**Computed density of states near the Fermi level and Fermi velocity of crystals of three elements**

For 16 crystals of three elements, AM05 calculations in SIESTA 5.4.2 yield the density of states near the Fermi level and Fermi velocity shown in the table. A prior PBE relaxation fixes the structures used here. The formula alone sets the mean atomic mass, so this column is not a calculated result.

| crystal | structure | DOS within 0.2 eV of the Fermi level (states/eV per atom) | mean Fermi velocity (×10⁵ m/s) | mean atomic mass (u) |
|---|---|---|---|---|
| Ti2CN | P-3m1 | 0.438 | 3.69 | 30.44 |
| NbSiC2 | R3m | 0.465 | 3.35 | 36.25 |
| TiNbC2 | R-3m | 0.321 | 6.08 | 41.20 |
| Al2CoCu | P4/mmm | 0.506 | 4.52 | 44.11 |
| AlNiCu | Imm2 | 0.479 | 6.13 | 49.74 |
| Zr2CN | P4/mmm | 0.252 | 8.00 | 52.12 |
| Fe2CoNi | P2/m | 1.013 | 2.52 | 57.33 |
| Fe2CoNi | P4/mmm | 1.230 | 2.37 | 57.33 |
| MnFe2Ge | Heusler | 1.052 | 1.40 | 59.81 |
| TiTaB2 | R-3m | 0.370 | 6.49 | 62.61 |
| Fe2NiRu | P4/mmm | 1.752 | 1.78 | 67.86 |
| FeCoPd | I4mm | 0.883 | 2.81 | 73.73 |
| NbWC2 | R-3m | 0.428 | 6.97 | 75.19 |
| FeCoPd2 | I-4m2 | 1.115 | 2.54 | 81.90 |
| MnRh2Ge | Heusler | 0.528 | 3.68 | 83.35 |
| VPtSi | half-Heusler | 0.858 | 1.47 | 91.37 |

Crystals with a higher density of states near the Fermi level mostly have a lower Fermi velocity. The trend fails for FeCoPd2 against VPtSi: FeCoPd2 leads in density of states near the Fermi level (1.115 states/eV per atom against 0.858 states/eV per atom), but its Fermi velocity is higher (2.54 ×10⁵ m/s against 1.47 ×10⁵ m/s).

Crystals that contain iron, 6 in all, average 2.24 ×10⁵ m/s in Fermi velocity, against 5.04 ×10⁵ m/s for the remainder. The Fermi velocity ranges from 1.40 ×10⁵ m/s for MnFe2Ge up to 8.00 ×10⁵ m/s for Zr2CN.